### Table of band gap, ionisation energy and electron affinity for films with (010) faces

For this report I calculated the band gap, ionisation energy and electron affinity of 10 films with (010) faces with PBE, using SIESTA, and the results are collected in the table. Before these calculations, I had relaxed the crystal structures with PBEsol.

| crystal | crystal structure | film | band gap (eV) | ionisation energy (eV) | electron affinity (eV) |
|---|---|---|---|---|---|
| ZrGeO4(010) | Cmmm | 6.7 Å | 1.808 | 7.38 | 5.573 |
| YNbO4(010) | P2/c | 10.8 Å | 3.126 | 6.76 | 3.639 |
| PtI2(010) | P2_1/c | 8.5 Å | 0.590 | 5.47 | 4.879 |
| MnSbS2Br(010) | C2/m | 3.8 Å | 1.144 | 5.37 | 4.224 |
| Cd5Te4Se(010) | R3m | 4.5 Å | 2.276 | 5.31 | 3.036 |
| Cu2SnS3(010) | Cc | 17.1 Å | 0.151 | 4.94 | 4.793 |
| CoAs2(010) | P2_1/c | 5.8 Å | 0.265 | 4.82 | 4.557 |
| Pb3TeSe2(010) | P2_1/m | 6.6 Å | 0.540 | 4.41 | 3.869 |
| Y2ScInN4(010) | C2/m | 8.4 Å | 0.452 | 3.13 | 2.675 |
| CaMgSi(010) | Pnma | 8.8 Å | 0.345 | 2.86 | 2.514 |

I found the largest band gap for YNbO4(010), at 3.126 eV, while the smallest belongs to Cu2SnS3(010), at 0.151 eV. When I compared the band gap with the ionisation energy, a larger band gap was most of the time linked to a higher ionisation energy. For Y2ScInN4(010) and Cu2SnS3(010), the relation is reversed. The band gap of Y2ScInN4(010) is larger (0.452 eV against 0.151 eV), but its ionisation energy is lower (3.13 eV against 4.94 eV).